### Table of distance to the site's neighbours and change in volume per atom for point defects in crystals that contain antimony

Distance to the site's neighbours and change in volume per atom, calculated with SevenNet-l3i5 in SevenNet, for 11 point defects in crystals that contain antimony. Values are below.

```
crystal      crystal structure                      defect  mean distance to neighbours (Å)  change in volume (%)
NaFe4Sb12                 Im-3                    12.5% Ni                            2.601                 -0.05
KMgSb                   P6_3mc  As-doped, cell of 24 atoms                            2.633                 -2.05
Ga3SbAs2                  P3m1                    12.5% Ge                            2.464                 -0.86
Al4SbP3                     Cm  Ga-doped, cell of 32 atoms                            2.460                 -0.02
InSb               zinc blende  Ca-doped, cell of 32 atoms                            3.003                  0.95
AlGaSbAs                  P3m1  Cd-doped, cell of 36 atoms                            2.756                  0.91
Zr3Ni3Sb4                I-43d  Au-doped, cell of 40 atoms                            2.824                  1.97
Na9Sb2P                   Immm  Te-doped, cell of 24 atoms                            3.536                  1.93
Al2Ga4SbAs5               P3m1  Ge-doped, cell of 36 atoms                            2.484                  0.40
AlGa2Sb3                  P3m1  Si-doped, cell of 24 atoms                            2.620                 -0.47
AlInSbAs                   R3m  Ge-doped, cell of 28 atoms                            2.672                  0.30
```

Distance to the site's neighbours runs from 2.460 Å for Ga-doped Al4SbP3 up to 3.536 Å for Te-doped Na9Sb2P. Where the change in volume per atom is larger, the distance to the site's neighbours is mostly larger as well. Ga-doped Al4SbP3 and As-doped KMgSb go against this. Change in volume per atom: -0.02 % for Ga-doped Al4SbP3, -2.05 % for As-doped KMgSb. Distance to the site's neighbours: 2.460 Å for Ga-doped Al4SbP3, 2.633 Å for As-doped KMgSb. So Ga-doped Al4SbP3 has the larger change in volume per atom but the smaller distance to the site's neighbours.